Here we list maximum zone-centre phonon frequency without LO shift, minimum optical phonon frequency and mean nearest-neighbour distance for 17 crystals that contain indium. The calculations used PET-MAD-S 1.6 and were run in UPET 0.3.1.

```
crystal             max. phonon at Γ, no LO shift (cm⁻¹)  min. optical phonon at Γ (cm⁻¹)  mean nearest-neighbour distance (Å)
Al2InP2N (P3m1)                                      553                             71.5                                2.249
InCu4Ge (P-6m2)                                      233                            -71.3                                2.518
Lu6InAu (Pm-3)                                       170                             13.6                                2.982
AlGa4InSb6 (P3m1)                                    320                             26.0                                2.674
InCu6Bi (Pmm2)                                       208                             64.7                                2.582
In2TeS (R-3m)                                        134                             60.8                                2.927
La2InAgSb4 (P-4m2)                                   144                             21.7                                3.123
GaIn3Te2Se2 (F222)                                   214                            -53.4                                2.885
GaIn2As2N (Imm2)                                     430                             48.0                                2.354
Sc3AlIn2N6 (P3m1)                                    732                             57.8                                2.060
Ga3In2BSb6 (P3m1)                                    534                             26.3                                2.597
Al2InSbN4 (Pm)                                       751                             99.3                                1.953
Y4Sc3InN8 (P2/m)                                     604                             88.6                                2.322
Al2InSbAs4 (Pm)                                      372                             53.4                                2.505
InBPN (Cm)                                          1004                             49.4                                1.849
Al4In2PN5 (P3m1)                                     814                             48.0                                1.951
GaIn3P4 (Cmmm)                                       304                            -49.8                                2.615
```

The largest mean nearest-neighbour distance belongs to La2InAgSb4 (3.123 Å). The smallest mean nearest-neighbour distance belongs to InBPN (1.849 Å). As a rule of thumb, a larger mean nearest-neighbour distance comes with a lower maximum zone-centre phonon frequency without LO shift in this table. Some crystals do not follow it. One exception is AlGa4InSb6. It has a larger mean nearest-neighbour distance than InCu6Bi (2.674 Å against 2.582 Å), but its maximum zone-centre phonon frequency without LO shift is higher (320 cm⁻¹ against 208 cm⁻¹). Negative entries in the phonon table mark imaginary frequencies. A structure with an imaginary frequency is not stable in the form given here.